This table gives density of states near the Fermi level and Fermi velocity for 8 crystals that contain tantalum. The values are not measured. They were calculated with SCAN, using VASP 6.6.1. All structures had first been relaxed with PBEsol. The properties were then calculated with another method. The column with the mean atomic mass was not calculated. It is obtained from the formula of each crystal.

| crystal | structure | mean atomic mass (u) | DOS within 0.2 eV of the Fermi level (states/eV per atom) | mean Fermi velocity (×10⁵ m/s) |
|---|---|---|---|---|
| TiTaCN | R3m | 63.7 | 0.32 | 7.0 |
| TiTaCN | P4/mmm | 63.7 | 0.35 | 8.0 |
| TaSiC2 | R3m | 58.3 | 0.37 | 3.8 |
| TaVCN | R3m | 64.5 | 0.41 | 4.8 |
| TaGe2Sb | R3m | 112.0 | 0.51 | 4.2 |
| TaMoCN | P4/mmm | 75.7 | 0.58 | 5.8 |
| TaNbC2 | Pmm2 | 74.5 | 0.76 | 3.7 |
| TaCo2Mo | Cmmm | 98.7 | 0.82 | 4.4 |

Among these crystals, the density of states near the Fermi level ranges from 0.32 states/eV per atom for TiTaCN (R3m) to 0.82 states/eV per atom for TaCo2Mo. As a rule of thumb for this table, the higher the mean atomic mass, the higher the density of states near the Fermi level. Not every pair of crystals follows it. Compare TaGe2Sb and TaNbC2. TaGe2Sb has the higher mean atomic mass, 112.0 u against 74.5 u. Its density of states near the Fermi level, however, is lower: 0.51 states/eV per atom against 0.76 states/eV per atom. Averaged over the 4 crystals that contain nitrogen, the density of states near the Fermi level is 0.41 states/eV per atom. Averaged over the rest, it is 0.61 states/eV per atom.